**Worked example with crystals of space group Fm-3m: band gaps**

Below you will find 14 crystals of space group Fm-3m. Their band gaps were calculated with PBEsol, and GPAW 26.7.0 was the program used. The structures used here were relaxed beforehand with a different method, r2SCAN. The mean atomic mass in the table is not a calculated result. It follows directly from the chemical formula.

```
crystal	mean atomic mass (u)	band gap (eV)
LiPt7	172	0.00
WPb3S6	100	0.00
K2ReBr6	83	0.73
Ba3WS6	79	0.00
ZrSnPb2O6	72	2.45
ScPb2SbO6	68	2.64
Cs2SnCl6	66	2.64
ZrSn2PbO6	63	1.69
Ba2YNbO6	55	2.98
Sr2TaAlO6	48	3.46
Ca2ZrPbO6	47	2.76
ZrGe2SnO6	45	1.56
NaBiF6	43	2.79
Rb2SiF6	35	7.31
```

As a general pattern, the band gap tends to be smaller where the mean atomic mass is higher. Some crystals may not follow it. Not every pair follows it. Compare ScPb2SbO6 and ZrGe2SnO6: the mean atomic mass of ScPb2SbO6 is 68 u, that of ZrGe2SnO6 is 45 u, but for the band gap we find 2.64 eV for ScPb2SbO6 and 1.56 eV for ZrGe2SnO6, so the band gap of ScPb2SbO6 is larger. A second exception appears when we compare Ba2YNbO6 with Ca2ZrPbO6. Of the two, Ba2YNbO6 has the higher mean atomic mass (55 u against 47 u), yet its band gap is larger than that of Ca2ZrPbO6 (2.98 eV against 2.76 eV).

Remember that some of these crystals exist only on paper, and calculations of this kind do not show whether all of them can be made.